# Survey of defect formation energy, maximum shift of a host atom and outward shift of the neighbours in indium vacancies

This table brings together the defect formation energy, maximum shift of a host atom and outward shift of the neighbours of 6 indium vacancies. The numbers come from calculations with r2SCAN in VASP 6.6.1.

| crystal | crystal structure | defect | defect formation energy (eV) | max. shift of a host atom (Å) | mean outward shift of neighbours (Å) |
|---|---|---|---|---|---|
| GaInAs2 | R3m | In vacancy, cell of 27 atoms | 3.443 | 0.4 | -0.4 |
| Y3InC | Pm-3m | In vacancy, cell of 34 atoms | 4.319 | 0.1 | 0.1 |
| Sc2AlIn2N5 | C2/m | In vacancy, cell of 29 atoms | 4.799 | 0.2 | 0.1 |
| Sc2AlInN4 | P2/m | In vacancy, cell of 31 atoms | 5.104 | 0.1 | 0.1 |
| ScInN2 | P3m1 | In vacancy (site 2 of 3), cell of 35 atoms | 5.518 | 0.1 | 0.1 |
| InN | wurtzite | In vacancy, cell of 35 atoms | 6.451 | 0.3 | 0.2 |

The outward shift of the neighbours and the defect formation energy follow each other fairly well. A larger outward shift of the neighbours usually means a higher defect formation energy. The defect formation energy spans from 3.443 eV for the In vacancy in GaInAs2 up to 6.451 eV for the In vacancy in InN.